## Calculated lattice parameter a, formation energy and minimum optical phonon frequency for crystals of space group Pmm2 that contain selenium

This entry lists 9 crystals of space group Pmm2 that contain selenium together with their lattice parameter a, formation energy and minimum optical phonon frequency, which I obtained from SevenNet-l3i5 calculations in SevenNet.

```
crystal      a (Å)  formation energy (eV/atom)  min. optical phonon at Γ (cm⁻¹)
Zr2HfNbSe8   4.616                     -0.9060                            -31.4
BePbSeS      3.685                     -0.5529                             58.1
CsScTeSe     4.461                     -1.2638                             32.5
Na2Mg2SiSe   4.470                     -0.3203                            -46.1
Ba2ZrTiSe6   5.186                     -1.5076                            -73.7
Fe4TeSe3     3.905                     -0.0573                            -57.0
Zn2Cd2TeSe3  4.259                     -0.6049                             38.5
CsGaTeSe     4.111                     -0.7262                             31.4
Ta2NbPSe10   4.768                     -0.2796                            -78.3
```

Of all entries, Ba2ZrTiSe6 comes out with the largest lattice parameter a (5.186 Å), while BePbSeS has the smallest (3.685 Å). On the whole, the lattice parameter a is smaller where the minimum optical phonon frequency is higher. An exception I find is CsScTeSe, whose minimum optical phonon frequency (32.5 cm⁻¹) is higher than that of Fe4TeSe3 (-57.0 cm⁻¹) while its lattice parameter a (4.461 Å) is larger than that of Fe4TeSe3 (3.905 Å). I list imaginary phonon frequencies as negative numbers in the table. Where one appears, the structure is not stable in the form given here.